Here we look at 7 films with (100) faces. For each one the table gives electron affinity, minimum direct gap and ionisation energy, calculated with BLYP using SIESTA. The atomic positions and cell shapes had already been relaxed with PBEsol. The present calculations start from those structures.

| crystal | crystal structure | film | electron affinity (eV) | minimum direct gap (eV) | ionisation energy (eV) |
|---|---|---|---|---|---|
| NbCoO4(100) | C2/m | 5.8 Å | 6.5 | 0.2 | 6.7 |
| NbGaO4(100) | I-4m2 | 5.7 Å | 4.4 | 1.9 | 6.2 |
| Na5Br2Cl3(100) | C2/m | 9.1 Å | 1.3 | 4.6 | 5.9 |
| Al3As2P(100) | I-4m2 | 6.0 Å | 4.5 | 0.6 | 5.0 |
| GaCuO2(100) | Pna2_1 | 10.7 Å | 4.6 | 0.4 | 4.9 |
| BaCdPF(100) | P4/nmm | 8.6 Å | 1.8 | 1.4 | 3.2 |
| KCu3S2(100) | C2/m | 13.2 Å | 2.6 | 0.6 | 3.0 |

Na5Br2Cl3(100) has the largest minimum direct gap in the table, 4.6 eV. At the other end, NbCoO4(100) has the smallest minimum direct gap, 0.2 eV. For most crystals here, the electron affinity and the minimum direct gap change in opposite directions. A larger electron affinity usually comes with a smaller minimum direct gap. The tendency does not hold everywhere. Take NbGaO4(100) and BaCdPF(100). The electron affinity of NbGaO4(100) is 4.4 eV and that of BaCdPF(100) is 1.8 eV, so NbGaO4(100) has the larger electron affinity. Even so, the minimum direct gap of NbGaO4(100) is larger than that of BaCdPF(100), 1.9 eV compared with 1.4 eV.